The ionisation energy, minimum direct gap and electron affinity of 6 films with (11-20) faces were obtained from PBE+D3 calculations run in CP2K, and the results are tabulated here. The crystal structures had been relaxed with PBE before these calculations.

```
crystal	crystal structure	film	ionisation energy (eV)	minimum direct gap (eV)	electron affinity (eV)
Ga5SbAs2P2(11-20)	R3m	8.1 Å	4.96	1.2	4.0
GaInBi2(11-20)	P3m1	9.4 Å	4.35	0.5	3.9
AlGaInN3(11-20)	P3m1	6.6 Å	5.43	1.2	4.3
LiGaAsI(11-20)	R3m	8.3 Å	5.09	1.4	3.7
LaLuO3(11-20)	P3m1	7.5 Å	4.01	3.0	1.3
CsGeBr3(11-20)	R3m	8.0 Å	5.80	2.6	3.2
```

No crystal in the table had an electron affinity above that of AlGaInN3(11-20), which was 4.3 eV, or below that of LaLuO3(11-20), which was 1.3 eV. Crystals with a larger minimum direct gap mostly had a smaller electron affinity. The tendency did not hold for AlGaInN3(11-20) and GaInBi2(11-20). AlGaInN3(11-20) had a minimum direct gap of 1.2 eV and an electron affinity of 4.3 eV, while GaInBi2(11-20) had 0.5 eV and 3.9 eV, so the larger minimum direct gap came with the larger electron affinity.